Calculated density, band gap, formation energy and mean nearest-neighbour distance of crystals of space group C2

For 9 crystals of space group C2 I computed the density, band gap, formation energy and mean nearest-neighbour distance with PBEsol. The calculations were carried out in VASP, and the table summarizes the results.

```
crystal,density (g/cm³),band gap (eV),formation energy (eV/atom),mean nearest-neighbour distance (Å)
Na2TaNbO6,5.11,3.91,-2.61,2.04
SnC3O8,4.15,2.88,-1.12,1.43
KCrAs2O7,3.01,1.30,-1.53,1.82
ScIn3Bi2N6,8.96,0.44,0.03,2.30
KInH2O2,3.78,0.20,-1.10,1.48
Fe2Se2S,6.79,0.00,-0.40,2.27
Ti5NbC2N2,5.56,0.00,-1.17,2.08
Cd2Sn2As3P,5.47,0.00,-0.08,2.57
HfTi3Si4Ge4,6.63,0.00,-0.56,2.57
```

As a rule, though not without exception, a crystal with a larger band gap has a smaller mean nearest-neighbour distance here. The trend breaks down for Na2TaNbO6 relative to KInH2O2. Its band gap is larger, at 3.91 eV against 0.20 eV, but its mean nearest-neighbour distance is larger, at 2.04 Å against 1.48 Å. I find a mean band gap of 2.07 eV for the 4 crystals that contain oxygen, and of 0.09 eV for the rest.